# Calculated ionisation energy and band gap of sheets that contain gallium

The table lists the ionisation energy and band gap of 9 sheets that contain gallium, calculated with PBEsol+D3(BJ) in GPAW. Before these calculations, we relax all crystal structures with PBE+D3(BJ).

```json
[
  {"crystal": "GaTeCl", "form": "2 layers", "ionisation energy (eV)": 6.30, "band gap (eV)": 2.26},
  {"crystal": "GaIn3Se3S", "form": "single layer", "ionisation energy (eV)": 6.05, "band gap (eV)": 1.60},
  {"crystal": "Ga2SeS", "form": "4 layers", "ionisation energy (eV)": 5.50, "band gap (eV)": 1.37},
  {"crystal": "GaSe", "form": "2 layers", "ionisation energy (eV)": 5.26, "band gap (eV)": 1.44},
  {"crystal": "Ga4TeSe3", "form": "2 layers", "ionisation energy (eV)": 5.25, "band gap (eV)": 1.19},
  {"crystal": "Ga3Te2Se", "form": "single layer", "ionisation energy (eV)": 5.15, "band gap (eV)": 1.50},
  {"crystal": "GaInSe2", "form": "4 layers", "ionisation energy (eV)": 5.14, "band gap (eV)": 0.60},
  {"crystal": "GaCuBr4", "form": "single layer", "ionisation energy (eV)": 4.78, "band gap (eV)": 0.30},
  {"crystal": "GaTe", "form": "2 layers", "ionisation energy (eV)": 4.67, "band gap (eV)": 0.80}
]
```

The table shows a tendency for the ionisation energy to increase along with the band gap. Ga3Te2Se departs from this tendency: its band gap is larger than that of Ga2SeS (1.50 eV against 1.37 eV), yet its ionisation energy is lower (5.15 eV against 5.50 eV).